The table lists 14 crystals of space group R3m that contain iodine with their effective electron mass, band gap and effective hole mass. All values were calculated with PBEsol in VASP 6.6.1.

| crystal | electron mass (mₑ) | band gap (eV) | hole mass (mₑ) |
|---|---|---|---|
| Rb2IBrO6 | 0.601 | 3.06 | 1.35 |
| K2IBrO6 | 0.510 | 2.80 | 0.89 |
| Na3LiICl3 | 0.382 | 2.74 | 0.64 |
| Cs2TeI3Cl3 | 0.465 | 1.87 | 1.53 |
| NaAgIBr | 0.232 | 1.83 | 0.78 |
| Rb2SeI3Cl3 | 0.407 | 1.29 | 0.87 |
| Cs3RbLi2In2I12 | 0.380 | 0.99 | 0.84 |
| Rb2SI3Cl3 | 0.398 | 0.99 | 0.82 |
| Zn2PI | 0.158 | 0.79 | 0.23 |
| Cs2SnI3Cl3 | 0.276 | 0.78 | 0.57 |
| Cu2IBr | 0.140 | 0.57 | 0.37 |
| Cs2Tl2I3Cl3 | 0.241 | 0.53 | 0.68 |
| LiAuI2 | 0.090 | 0.52 | 0.20 |
| CsGeI3 | 0.126 | 0.38 | 0.05 |

The largest value of the effective electron mass is 0.601 mₑ, for Rb2IBrO6. The smallest is 0.090 mₑ, for LiAuI2. Crystals with a larger effective electron mass mostly have a larger effective hole mass as well. This is a tendency, and exceptions occur. Na3LiICl3 and NaAgIBr go against this tendency. Na3LiICl3 has the larger effective electron mass of the two (0.382 mₑ against 0.232 mₑ). Yet its effective hole mass is smaller (0.64 mₑ against 0.78 mₑ). Calculations of this kind do not show whether all of these crystals can be made. Some of them exist only on paper.